We calculated distance to the site's neighbours and change in volume per atom for 21 point defects in crystals that contain selenium. The runs used SevenNet-l3i5+D3(BJ) in SevenNet 0.13.0. Results are in the table.

```
crystal      crystal structure                                                                 defect  mean distance to neighbours (Å)  change in volume (%)
Mo2TeSe3                  Pmm2                                                               16.7% As                           2.5531                −1.223
Bi3TeSe2                 P-3m1                                                                8.33% P                           2.7389                −1.136
HgSe                    P3_221                                              S-doped, cell of 24 atoms                           2.4495                −0.671
WSe2                  P6_3/mmc                                              P-doped, cell of 24 atoms                           2.4226                −0.506
ZrHf3Se5S3                P3m1                                             Sc-doped, cell of 36 atoms                           2.6240                −0.226
ZnSe                  wurtzite  As-doped, +0.75% biaxial strain in the (0001) plane, cell of 36 atoms                           2.3777                −0.026
CdPSe3                     R-3                                                                12.5% S                           2.2527                 0.406
Ga3InSe2S2                P3m1                                             Sb-doped, cell of 32 atoms                           2.5920                 0.615
Sb4Se3SI4                   Pm                                             Cl-doped, cell of 24 atoms                           2.8067                 0.635
Mo4Te4Se3S                P3m1                                             Bi-doped, cell of 36 atoms                           2.8870                 0.700
InSe                     P-6m2                                                                6.25% Y                           2.8075                 0.772
W2Se3S                    P3m1                                             Br-doped, cell of 24 atoms                           2.5827                 0.859
SbAs5Te7Se2               P3m1                                             Cl-doped, cell of 45 atoms                           2.8494                 0.909
Ga3InTeSe3                P3m1                                             Cl-doped, cell of 32 atoms                           2.6292                 1.020
Se                      P3_121                                             Bi-doped, cell of 27 atoms                           2.7824                 1.034
Zn2SeS                   P-4m2      Sb-doped, +3% biaxial strain in the (001) plane, cell of 32 atoms                           2.5412                 1.344
GaIn3Se4                  P3m1                                             Te-doped, cell of 32 atoms                           2.8202                 1.401
GaIn3Se2S2                P3m1                                             Br-doped, cell of 32 atoms                           2.8248                 1.415
Bi2SeO2                 I4/mmm                                             Te-doped, cell of 25 atoms                           3.5605                 1.451
Sn2SeS3                   R-3m                                             Br-doped, cell of 24 atoms                           2.8899                 1.563
BiSbTe2Se                   Pm                                                                12.5% I                           3.4041                 2.051
```

In most cases, a larger distance to the site's neighbours goes with a larger change in volume per atom. Compare Cl-doped Sb4Se3SI4 and Sb-doped Zn2SeS. Distance to the site's neighbours: 2.8067 Å and 2.5412 Å. Change in volume per atom: 0.635 % and 1.344 %. So Cl-doped Sb4Se3SI4 has the larger distance to the site's neighbours but the smaller change in volume per atom. The same kind of exception occurs for Mo2TeSe3 with 16.7% As and CdPSe3 with 12.5% S. Mo2TeSe3 with 16.7% As has the larger distance to the site's neighbours, 2.5531 Å compared with 2.2527 Å. Its change in volume per atom, however, is smaller, −1.223 % compared with 0.406 %. The change in volume per atom of BiSbTe2Se with 12.5% I is the largest in the set (2.051 %). The change in volume per atom of Mo2TeSe3 with 16.7% As is the smallest (−1.223 %). Compare Bi3TeSe2 with 8.33% P and Bi-doped Se. Distance to the site's neighbours: 2.7389 Å and 2.7824 Å, almost equal. Change in volume per atom: −1.136 % and 1.034 %, clearly apart.